# Values of band gap, volume per atom and formation energy obtained for crystals that contain arsenic

The following table contains the band gap, volume per atom and formation energy of 9 crystals that contain arsenic. These values were obtained by calculation with SCAN+rVV10, run in VASP. Unlike the other columns, the mean atomic mass was taken from the formula rather than calculated.

```
crystal	structure	mean atomic mass (u)	band gap (eV)	volume per atom (Å³)	formation energy (eV/atom)
CdPbAs2	I-42d	117.4	0.0	29.293	0.010
Ga3InAs4	P-43m	78.0	0.4	23.891	-0.323
AsS	NiAs type	53.5	0.0	18.345	0.242
InAs	wurtzite	94.9	0.0	27.983	-0.291
AsS	wurtzite	53.5	0.0	23.458	0.368
In4Bi3As	P-43m	145.1	0.0	34.799	-0.089
In2BiAs	P-4m2	128.4	0.0	32.524	-0.129
CdSnAs2	I-42d	95.2	0.0	28.004	-0.119
Mg2GeSnAs4	I-4	67.5	1.0	25.926	-0.329
```

On the whole, where the volume per atom was larger, the mean atomic mass was higher too. This tendency did not hold for Mg2GeSnAs4 and Ga3InAs4. Although Mg2GeSnAs4 had the larger volume per atom (25.926 Å³ against 23.891 Å³), its mean atomic mass of 67.5 u was lower than the 78.0 u of Ga3InAs4. Averaged over the 4 crystals that contain indium, the volume per atom was 29.799 Å³, and over the remaining ones 25.005 Å³.